## Table of formation energy, mean nearest-neighbour distance and density for crystals of four elements

8 crystals of four elements. Columns: formation energy, mean nearest-neighbour distance and density. Values calculated with PBE, run in VASP. Mean atomic mass: taken from the formula, not computed.

| crystal | formation energy (eV/atom) | mean nearest-neighbour distance (Å) | density (g/cm³) | mean atomic mass (u) |
|---|---|---|---|---|
| PtIrWMo (Pmm2) | -0.32 | 2.7533 | 18.2 | 166.8 |
| Ni2Pt2MoSi4 (P3m1) | -0.16 | 2.3857 | 8.7 | 79.5 |
| Sr2NbPbO6 (P4/mmm) | -2.28 | 2.2290 | 6.2 | 57.1 |
| Sc2SnPbO6 (P4/mmm) | -1.92 | 2.1984 | 6.2 | 51.2 |
| CoPtMo2Si8 (P2/m) | -0.19 | 2.3939 | 6.1 | 55.9 |
| CaAl2PbO6 (P4/mmm) | -2.20 | 2.0446 | 6.0 | 39.7 |
| Sc2AlIn2N5 (I4mm) | -0.78 | 2.1597 | 5.9 | 41.7 |
| AlGaInSb3 (Cm) | -0.13 | 2.7220 | 5.0 | 96.1 |

In most rows a larger mean nearest-neighbour distance goes with a higher formation energy. Counterexample: mean nearest-neighbour distance of PtIrWMo is larger than that of Ni2Pt2MoSi4 (2.7533 Å, 2.3857 Å), yet the formation energy of PtIrWMo is lower (-0.32 eV/atom, -0.16 eV/atom).

Sr2NbPbO6 and Sc2AlIn2N5 also go against the trend: Sr2NbPbO6 has the larger mean nearest-neighbour distance (2.2290 Å vs. 2.1597 Å), but its formation energy is lower (-2.28 eV/atom vs. -0.78 eV/atom). The 3 crystals that contain lead average -2.13 eV/atom in formation energy. The others average -0.32 eV/atom. The highest formation energy belongs to AlGaInSb3 (-0.13 eV/atom) and the lowest to Sr2NbPbO6 (-2.28 eV/atom).